# Table of Young's modulus and effective electron mass for crystals that contain tin

This table contains 15 crystals that contain tin. For each, the Young's modulus and effective electron mass were calculated with rVV10 in the unnamed code.

\begin{tabular}{lrrr}
\hline
crystal & structure & Young's modulus (GPa) & electron mass (mₑ) \\
\hline
SnH22C16Br6N2F2 & P-1 & 10 & 2.2 \\
ZrSn3S8 & P-3m1 & 54 & 0.5 \\
ScSn2SbSe5 & P3m1 & 58 & 0.5 \\
TiSnPb2O6 & P4mm & 93 & 0.5 \\
GeSnS2 & Pmn2\_1 & 46 & 0.4 \\
MgSn3O4 & Amm2 & 51 & 0.3 \\
Sn4TeSeS2 & Pm & 38 & 0.3 \\
GeSnO2 & P4mm & 52 & 0.3 \\
GeSn3I8 & R-3m & 18 & 0.3 \\
Ge3SnI8 & R-3m & 22 & 0.3 \\
Ge7SnSe8 & Cm & 38 & 0.3 \\
GeSnBi4S8 & C2/m & 61 & 0.2 \\
SnS & Pnma & 46 & 0.2 \\
GeSnTeSe & Pm & 33 & 0.2 \\
SiGeSn2O8 & Immm & 264 & 0.2 \\
\hline
\end{tabular}

The effective electron mass and the Young's modulus appear unrelated in these data. Of all entries, SiGeSn2O8 has the highest Young's modulus (264 GPa) and SnH22C16Br6N2F2 the lowest Young's modulus (10 GPa).